**Maximum atomic spin moment and gap between filled and empty levels for gallium vacancies**

Below are maximum atomic spin moment and gap between filled and empty levels of 6 gallium vacancies. All values were calculated with PBE in SIESTA 5.4.2.

```
crystal,crystal structure,defect,max. spin moment of an atom (μB),gap between filled and empty levels (eV)
GaBO3,R-3c,"Ga vacancy, cell of 39 atoms",0.3,0.000
Ga2O3,C2/m,"Ga vacancy (4-fold site), cell of 29 atoms",0.8,0.020
AlGa2InO6,Cm,"Ga vacancy (site 2 of 2), cell of 29 atoms",0.7,0.078
AlGaInN3,Pmm2,"Ga vacancy, cell of 23 atoms",0.7,0.214
ScAlGa2O6,R3,"Ga vacancy (site 1 of 2), cell of 39 atoms",0.5,0.000
GaInO3,R-3,"Ga vacancy, cell of 39 atoms",0.5,0.000
```

Among the 3 crystals that contain indium, the mean gap between filled and empty levels is 0.097 eV. Among the others it is 0.007 eV. The maximum atomic spin moment and the gap between filled and empty levels tend to rise together: a larger maximum atomic spin moment mostly comes with a larger gap between filled and empty levels. An exception: the Ga vacancy in Ga2O3 has a larger maximum atomic spin moment than the Ga vacancy in AlGaInN3 (0.8 μB against 0.7 μB), while its gap between filled and empty levels is smaller (0.020 eV against 0.214 eV).